We report the calculated maximum shift of a host atom and maximum gap near the Fermi level of 17 point defects in crystals that contain tellurium. All values come from PBEsol runs in GPAW 26.7.0.

| crystal | crystal structure | defect | max. shift of a host atom (Å) | max. gap near the Fermi level (eV) |
|---|---|---|---|---|
| GeSb2Te3Se | – | Sb vacancy (next to 3 Se and 3 Te), sheet, cell of 27 atoms | 0.423 | 0.343 |
| Ge3SnTe4 | Cm | Sn vacancy, cell of 31 atoms | 0.356 | 0.224 |
| GeBiSbTe4 | – | Te vacancy (next to 3 Ge), sheet, cell of 27 atoms | 0.192 | 0.582 |
| ScAlTeC | R3m | H interstitial, cell of 29 atoms | 0.171 | 0.498 |
| GeSb2Te2Se2 | – | Sb vacancy (next to 6 Te), sheet, cell of 27 atoms | 0.507 | 0.672 |
| CsRbTeSe4 | Cm | Te-on-Se antisite (site 1 of 2), cell of 28 atoms | 0.132 | 0.720 |
| Zn6TeSeS4 | P3m1 | S vacancy (site 2 of 4), cell of 35 atoms | 0.749 | 0.249 |
| Zn2TeSe | R3m | Te vacancy, cell of 27 atoms | 0.759 | 1.120 |
| ZnCdTeSe | R3m | Se-on-Te antisite, cell of 28 atoms | 0.132 | 0.678 |
| YInTeSe | R3m | Te vacancy, cell of 27 atoms | 1.017 | 0.720 |
| GeTe | – | Te-on-Ge antisite, sheet, cell of 36 atoms | 0.169 | 0.321 |
| BiSb3Te6 | – | Sb-on-Te antisite (site 2 of 6), sheet, cell of 20 atoms | 0.118 | 0.615 |
| TiRuTe | half-Heusler | Ti vacancy, cell of 23 atoms | 0.047 | 0.215 |
| ZnCdTe2 | P3m1 | Cd-on-Zn antisite, cell of 36 atoms | 0.138 | 0.779 |
| W3TeS5 | – | W vacancy (next to 5 S and 1 Te), sheet, cell of 26 atoms | 0.583 | 0.685 |
| KLiTe | P4/nmm | Te vacancy, +1.5% biaxial strain in the (001) plane, cell of 23 atoms | 0.057 | 1.359 |
| PbBi2Te4 | – | Bi vacancy, sheet, cell of 27 atoms | 0.928 | 0.892 |

The largest maximum shift of a host atom belongs to the Te vacancy in YInTeSe (1.017 Å), the smallest to the Ti vacancy in TiRuTe (0.047 Å). Across these crystals, the maximum gap near the Fermi level does not follow the maximum shift of a host atom in any evident way. A nearly equal maximum shift of a host atom does not imply a similar maximum gap near the Fermi level: the S vacancy in Zn6TeSeS4 and the Te vacancy in Zn2TeSe show 0.749 Å and 0.759 Å, but 0.249 eV and 1.120 eV.